Crystals of two elements: volume per atom, effective hole mass, density and effective electron mass

The table lists the volume per atom, effective hole mass, density and effective electron mass of 7 crystals of two elements, all calculated with r2SCAN in GPAW.

```
crystal  structure  volume per atom (Å³)  hole mass (mₑ)  density (g/cm³)  electron mass (mₑ)
HfO2        Pca2_1                 11.14           1.926             10.5                 1.9
CaCl2       rutile                 28.41           2.107              2.2                 0.9
RbN3        P4/mmm                 19.39           2.200              2.7                 0.6
Li2S3       Cmc2_1                 19.12           1.343              1.9                 0.6
Ta2O5         Pmm2                 12.41           1.805              8.4                 0.6
SrO      rock salt                 17.27           0.915              5.0                 0.5
SiC       wurtzite                 10.39           0.689              3.2                 0.4
```

The highest density in the table belongs to HfO2 (10.5 g/cm³), the lowest to Li2S3 (1.9 g/cm³). The volume per atom and the density tend to move in opposite directions: crystals with a larger volume per atom mostly show a lower density. The tendency does not hold for Ta2O5 and SiC. Of the two, Ta2O5 has the larger volume per atom (12.41 Å³ against 10.39 Å³), while its density is higher: 8.4 g/cm³ against 3.2 g/cm³. Although Ta2O5 has the larger volume per atom, it is the denser of the two because its atoms are heavier on average, at 63.13 u against 20.05 u for SiC.